### Calculated degree of spin polarisation near the Fermi level and density of states near the Fermi level of crystals of four elements

Calculations with WC in Quantum ESPRESSO have now been completed for 10 crystals of four elements, and the table presents the resulting degree of spin polarisation near the Fermi level and density of states near the Fermi level. Prior to these calculations, the crystal structures had been relaxed with PBEsol.

```
crystal,structure,degree of spin polarisation (%),DOS within 0.2 eV of the Fermi level (states/eV per atom)
AlFeBi2O6,C2/m,59.37,0.289
La2AlFeO6,P4/mmm,57.38,0.254
SrMnAuAs2,I-4m2,54.31,0.261
Li2NbOsO6,R-3,46.84,0.443
La2TiGaO6,P4/mmm,40.26,0.332
CoNiPtRu,P4mm,26.63,1.232
MnFeCoNi5,Pmm2,21.33,0.774
Ba2NiMoSe6,Fm-3m,19.45,0.822
MnCoNi2B4,Pm,2.52,0.439
CoRu3Si3Ge,Pm,0.12,0.580
```

In general, the higher the degree of spin polarisation near the Fermi level, the lower the density of states near the Fermi level, with some exceptions. This does not hold for CoNiPtRu and MnCoNi2B4. The degree of spin polarisation near the Fermi level is 26.63 % for CoNiPtRu and 2.52 % for MnCoNi2B4, while the density of states near the Fermi level is 1.232 states/eV per atom and 0.439 states/eV per atom, so the density of states near the Fermi level of CoNiPtRu is higher. A distinction can be drawn between the 4 crystals that contain nickel, with a mean density of states near the Fermi level of 0.817 states/eV per atom, and the rest, with 0.360 states/eV per atom. The highest density of states near the Fermi level in the table belongs to CoNiPtRu (1.232 states/eV per atom), the lowest to La2AlFeO6 (0.254 states/eV per atom).